Computed longitudinal speed of sound, density and bulk modulus of some crystals that contain oxygen

Here we compare 8 crystals that contain oxygen by their longitudinal speed of sound, density and bulk modulus. The values are not measured but calculated, with PET-OMat-S in UPET 0.3.1. Unlike the other columns, the mean atomic mass was not calculated but taken from the formula.

\begin{tabular}{lrrrrr}
\hline
crystal & structure & longitudinal speed of sound (km/s) & density (g/cm³) & mean atomic mass (u) & bulk modulus (GPa) \\
\hline
Ca2CoO3 & Immm & 6.989 & 4.133 & 31.18 & 115 \\
Nb2ZnCdO7 & C2 & 4.691 & 4.734 & 43.24 & 77 \\
NbVO4 & I4\_1md & 7.746 & 4.939 & 34.64 & 194 \\
Sr4MnPdO6 & C2/m & 5.514 & 5.392 & 50.65 & 94 \\
NbVBi2O8 & I-4m2 & 5.056 & 6.150 & 57.48 & 113 \\
TaMnO4 & C2/m & 5.985 & 6.241 & 49.98 & 147 \\
TaIrO4 & Pmmm & 5.784 & 10.484 & 72.86 & 244 \\
HfWO4 & P4/mmm & 6.270 & 10.888 & 71.05 & 250 \\
\hline
\end{tabular}

There is a tendency for longitudinal speed of sound and bulk modulus to go together: a higher longitudinal speed of sound generally comes with a higher bulk modulus. The tendency has exceptions. One is Ca2CoO3, which has a higher longitudinal speed of sound than TaIrO4 (6.989 km/s against 5.784 km/s) but a bulk modulus of 115 GPa, lower than the 244 GPa of TaIrO4. No crystal in the table exceeds NbVO4 in longitudinal speed of sound, which reaches 7.746 km/s there, and none falls below Nb2ZnCdO7, at 4.691 km/s.